A computational survey of formation energies in crystals that contain zirconium

Calculated values of the formation energies are presented for 12 crystals that contain zirconium. The calculations were carried out with SIESTA 5.4.2 at the PBEsol level. Values of the mean atomic mass are derived from the formula rather than from the calculations.

| crystal | mean atomic mass (u) | formation energy (eV/atom) |
|---|---|---|
| ZrHfIn2 (Pmc2_1) | 124.84 | -0.1282 |
| Zr4Hf2P5C (P3m1) | 74.06 | -1.3248 |
| Zr2InAuO6 (Pmm2) | 59.02 | -2.2109 |
| Zr6SiSnB (P-62m) | 78.33 | -0.6046 |
| Sr2ZrHfO6 (Pmna) | 54.09 | -3.5645 |
| Ba2Sr2Zr2SnPbO12 (P-4m2) | 57.51 | -2.7790 |
| ZrHfSiGeO8 (I-4m2) | 41.54 | -3.0143 |
| Zr3S (P6_322) | 76.43 | -0.8730 |
| Zr6SiSnB (P-62c) | 78.33 | -0.5912 |
| ZrTa4W3C8 (R3m) | 91.41 | -0.4282 |
| ZrV4N5 (Immm) | 36.50 | -1.4939 |
| CaZrPI (R3m) | 72.29 | -1.2613 |

In broad terms, the mean atomic mass tends to be higher where the formation energy is higher. ZrV4N5 and Sr2ZrHfO6 run counter to this tendency. The formation energy of ZrV4N5 (-1.4939 eV/atom) exceeds that of Sr2ZrHfO6 (-3.5645 eV/atom), whereas the mean atomic mass of ZrV4N5 (36.50 u) is lower than that of Sr2ZrHfO6 (54.09 u).

Of the crystals considered, ZrHfIn2 has the highest formation energy, at -0.1282 eV/atom, whereas Sr2ZrHfO6 has the lowest, at -3.5645 eV/atom. A mean formation energy of -2.8922 eV/atom is obtained for the 4 crystals that contain oxygen, as opposed to -0.8382 eV/atom for the rest of the set.